**Crystals that contain mercury: calculated volume per atom and density**

The table below contains 10 crystals that contain mercury, together with their volume per atom and density as calculated in UPET with PET-OMAD-S+D3(BJ). The mean atomic mass is given by the formula of each crystal and does not come from the calculations.

\begin{tabular}{lrrrr}
\hline
crystal & structure & mean atomic mass (u) & volume per atom (Å³) & density (g/cm³) \\
\hline
Hg4Te2SeS & Pm & 146.07 & 28.98 & 8.371 \\
Hg2TeS & P-4m2 & 140.21 & 28.77 & 8.093 \\
HgCdSe2 & P3m1 & 117.74 & 27.55 & 7.096 \\
Cd2Hg2Te3S & Pm & 130.11 & 30.73 & 7.032 \\
ZnHgSeS & R3m & 94.25 & 23.02 & 6.799 \\
Cu2HgSnSe4 & I-42m & 95.28 & 23.28 & 6.796 \\
Cd3HgTe4 & P3m1 & 131.03 & 33.06 & 6.582 \\
ZnHgS2 & P6\_3mc & 82.52 & 21.43 & 6.395 \\
Zn5HgTe3Se3 & P3m1 & 95.60 & 25.18 & 6.305 \\
Cd4Hg2SeS5 & P3m1 & 90.84 & 24.72 & 6.103 \\
\hline
\end{tabular}

As a general tendency, the volume per atom is larger where the mean atomic mass is higher. One exception concerns Hg4Te2SeS and Cd3HgTe4. The mean atomic mass is higher for Hg4Te2SeS (146.07 u) than for Cd3HgTe4 (131.03 u), while the volume per atom of Hg4Te2SeS, at 28.98 Å³, is smaller than that of Cd3HgTe4, at 33.06 Å³. For the 5 crystals that contain tellurium, the volume per atom averages 29.34 Å³. The other crystals average 24.00 Å³.